The following table covers 13 films that contain tantalum and gives their mean nearest-neighbour distance, surface energy, work function and density of states near the Fermi level as calculated with r2SCAN in VASP.

```
crystal,crystal structure,film,mean nearest-neighbour distance (Å),surface energy (J/m²),work function (eV),DOS within 0.2 eV of the Fermi level (states/eV per atom)
Ta3Ru(110),P4/mmm,9.0 Å,2.6945,2.869,4.6,0.9
TaNbCN(11-20),P3m1,7.4 Å,2.1305,2.882,4.3,0.6
TaW2Mo2(100),C2/m,12.9 Å,2.6603,3.656,4.3,0.6
HfTa2Si6(001),C222,19.9 Å,2.5827,2.495,4.1,0.4
TaNbN2(11-20),P-6m2,4.4 Å,2.1000,3.333,4.1,0.8
HfTa2C3(001),I4/mmm,20.2 Å,2.2047,1.733,3.5,0.3
TaPt3(100),Pmmn,9.1 Å,2.6838,1.992,5.1,0.5
TiTaC(11-20),P3m1,7.6 Å,2.0792,3.153,3.3,0.7
TaRu3(111),Cu3Au type,8.9 Å,2.6265,2.463,4.7,1.0
TaNbC2(010),C2/m,4.7 Å,2.1680,3.465,4.0,0.5
HfTaN2(11-20),P-6m2,7.5 Å,2.1116,2.533,4.2,0.5
Ti2TaW3(11-20),P3m1,9.0 Å,2.6491,2.717,4.7,1.1
Ta2NbP3(10-10),P-62m,9.9 Å,2.4906,2.657,4.3,0.3
```

TaPt3(100) has the largest work function in the table, at 5.1 eV, and TiTaC(11-20) the smallest, at 3.3 eV. Crystals with a larger work function mostly have a larger mean nearest-neighbour distance as well. Compare TaNbCN(11-20) and HfTa2Si6(001). The work function of TaNbCN(11-20) is larger, 4.3 eV against 4.1 eV, yet its mean nearest-neighbour distance of 2.1305 Å is smaller than the 2.5827 Å of HfTa2Si6(001). Crystals that contain carbon, 4 in all, average 3.8 eV in work function, against 4.5 eV for the remainder.